Comparison of minimum direct gap, effective hole mass and volume per atom across crystals that contain bismuth

Calculations with r2SCAN+D3(BJ) in VASP 6.6.1 were carried out for 9 crystals that contain bismuth, and the resulting minimum direct gap, effective hole mass and volume per atom are tabulated below.

```
crystal            minimum direct gap (eV)  hole mass (mₑ)  volume per atom (Å³)
Ge3Bi2O9 (P6_3/m)                      3.6             1.5                 14.75
Bi2S3 (Pnnm)                           0.9             0.5                 25.41
BiIO (Pnma)                            2.5             0.8                 25.60
BiAsTeSe2 (R3m)                        0.7             0.3                 27.53
Bi2S2ICl (Pmn2_1)                      2.3             1.0                 28.37
BiSbTe2Se (R3m)                        0.3             0.1                 31.83
BiSb3Te6 (Pm)                          0.5             0.2                 33.69
Bi3SbTe6 (Pm)                          0.6             0.2                 34.48
BiBr (C2/m)                            1.0             0.5                 35.00
```

- If the crystals are compared pairwise, the one with the larger minimum direct gap mostly also has the larger effective hole mass.
- The trend does not hold for BiIO and Bi2S2ICl: although BiIO has the larger minimum direct gap of the two (2.5 eV against 2.3 eV), its effective hole mass of 0.8 mₑ is smaller than the 1.0 mₑ of Bi2S2ICl.
- Of the crystals listed, Ge3Bi2O9 has the largest minimum direct gap (3.6 eV), while BiSbTe2Se has the smallest minimum direct gap (0.3 eV).

It should be kept in mind that such calculations cannot establish whether every crystal listed can be made. Some are known only on paper.